Calculated mean nearest-neighbour distance and surface energy of films with (10-10) faces that contain palladium

This table holds calculated mean nearest-neighbour distance and surface energy for 13 films with (10-10) faces that contain palladium. The method was MACE-MPA-0, and the program was MACE.

```
crystal          crystal structure    film  mean nearest-neighbour distance (Å)  surface energy (J/m²)
Pd2Te3(10-10)                  R-3   8.1 Å                                2.636                  0.425
PdSb(10-10)              NiAs type  14.3 Å                                2.738                  0.576
CuPd3Sn4(10-10)              P-3m1   3.6 Å                                2.638                  0.680
LaZnPd2(10-10)            P6_3/mmc   3.8 Å                                2.629                  1.221
MnPdGe(10-10)                P-62m  10.1 Å                                2.576                  1.245
Pd6SiGe2(10-10)              P-62m   5.8 Å                                2.497                  1.245
Pd2Si(10-10)                 P-62m  11.3 Å                                2.446                  1.415
CoPd(10-10)              NiAs type   4.6 Å                                2.471                  1.495
FePd(10-10)                   R-3m   4.7 Å                                2.508                  1.583
NiPd(10-10)                   R-3m   6.1 Å                                2.499                  1.635
NiPdSi(10-10)                P-62m   5.3 Å                                2.337                  1.651
Ni2Pd(10-10)             CdI2 type   9.1 Å                                2.461                  1.859
Co2Pd(10-10)             CdI2 type   6.8 Å                                2.427                  1.877
```

A higher surface energy usually goes with a smaller mean nearest-neighbour distance in this table. The trend fails for NiPd(10-10) against Pd2Si(10-10). Surface energy: 1.635 J/m² and 1.415 J/m². Mean nearest-neighbour distance: 2.499 Å and 2.446 Å. The mean nearest-neighbour distance of NiPd(10-10) is larger despite the higher surface energy. FePd(10-10) and Pd6SiGe2(10-10) are another exception. FePd(10-10) has the higher surface energy, 1.583 J/m² against 1.245 J/m². Yet its mean nearest-neighbour distance is larger, 2.508 Å against 2.497 Å. The surface energy is highest for Co2Pd(10-10) and lowest for Pd2Te3(10-10). The two values are 1.877 J/m² and 0.425 J/m². Split the table by whether the crystals contain nickel. The 3 that do have a mean surface energy of 1.715 J/m². The others have 1.176 J/m².